We compute the volume per atom and density of 13 crystals of space group I4_1/a that contain oxygen with PET-OMAD-S, using UPET 0.3.1, and collect the results in the table below. Unlike the other columns, the mean atomic mass is not a calculated result. It follows from the formula alone.

| crystal | mean atomic mass (u) | volume per atom (Å³) | density (g/cm³) |
|---|---|---|---|
| KIO4 | 38.3 | 17.60 | 3.62 |
| K2Si2O5 | 23.8 | 16.42 | 2.41 |
| HfSnO4 | 60.2 | 11.22 | 8.91 |
| KBrO4 | 30.5 | 16.60 | 3.05 |
| KClO4 | 23.1 | 15.14 | 2.53 |
| AgTcO4 | 44.8 | 13.12 | 5.69 |
| YVO4 | 34.0 | 11.60 | 4.86 |
| ScVO4 | 26.6 | 10.28 | 4.31 |
| ZnCu2O4 | 36.6 | 10.18 | 5.98 |
| LaNbO4 | 49.3 | 14.24 | 5.75 |
| HfTiO4 | 48.4 | 10.43 | 7.70 |
| VInO4 | 38.3 | 10.91 | 5.83 |
| LuVO4 | 48.3 | 11.31 | 7.09 |

- Of all entries, KIO4 shows the largest volume per atom, at 17.60 Å³, while ZnCu2O4 shows the smallest volume per atom, at 10.18 Å³.
- The volume per atom and the density run in opposite directions: where the volume per atom is larger, the density is usually lower.
- Compared with ScVO4, LuVO4 has a larger volume per atom (11.31 Å³ against 10.28 Å³), yet a higher density (7.09 g/cm³ against 4.31 g/cm³), contrary to the trend.
- LuVO4 takes up more volume per atom than ScVO4 yet has the higher density. The reason is the mean atomic mass, 48.3 u for LuVO4 against 26.6 u for ScVO4, because density is this mass divided by the volume per atom.
- HfSnO4 and ZnCu2O4 form another exception. HfSnO4 has the larger volume per atom (11.22 Å³ versus 10.18 Å³), yet its density is higher (8.91 g/cm³ versus 5.98 g/cm³).
- Density is the mean atomic mass divided by the volume per atom. For HfSnO4 the mean atomic mass reaches 60.2 u, against 36.6 u for ZnCu2O4, and this more than compensates for its larger volume per atom, so HfSnO4 is the denser crystal.
- For the 4 entries that contain potassium, the average volume per atom comes to 16.44 Å³, while the remaining entries average 11.48 Å³.